For 7 crystals that contain cadmium I computed density, volume per atom, formation energy and band gap at the PBEsol level in GPAW. The table gives the values.

<table>
<tr><th>crystal</th><th>structure</th><th>density (g/cm³)</th><th>volume per atom (Å³)</th><th>formation energy (eV/atom)</th><th>band gap (eV)</th></tr>
<tr><td>Mg2Cd3Te5</td><td>Imm2</td><td>5.06</td><td>33.6</td><td>−0.554</td><td>1.3</td></tr>
<tr><td>CdAuPb8</td><td>C222</td><td>11.37</td><td>28.7</td><td>0.013</td><td>0.0</td></tr>
<tr><td>ZnCd2Br4F2</td><td>Pmmm</td><td>4.25</td><td>28.1</td><td>−1.235</td><td>1.6</td></tr>
<tr><td>Cd2HgSe2S</td><td>P3m1</td><td>6.27</td><td>27.2</td><td>−0.468</td><td>0.0</td></tr>
<tr><td>Cd5HgSe6</td><td>P-3m1</td><td>7.65</td><td>22.4</td><td>−0.408</td><td>0.0</td></tr>
<tr><td>CdCuGe</td><td>Ima2</td><td>8.34</td><td>16.5</td><td>0.067</td><td>0.0</td></tr>
<tr><td>MgCdHF3</td><td>Cmcm</td><td>4.33</td><td>12.5</td><td>−2.085</td><td>4.2</td></tr>
</table>

Sorting by formation energy shows a tendency: the crystals with a higher formation energy mostly have a higher density. An exception is ZnCd2Br4F2: its formation energy (−1.235 eV/atom) is higher than that of MgCdHF3 (−2.085 eV/atom), yet its density (4.25 g/cm³) is lower than that of MgCdHF3 (4.33 g/cm³). The highest density in the table belongs to CdAuPb8 (11.37 g/cm³), the lowest to ZnCd2Br4F2 (4.25 g/cm³).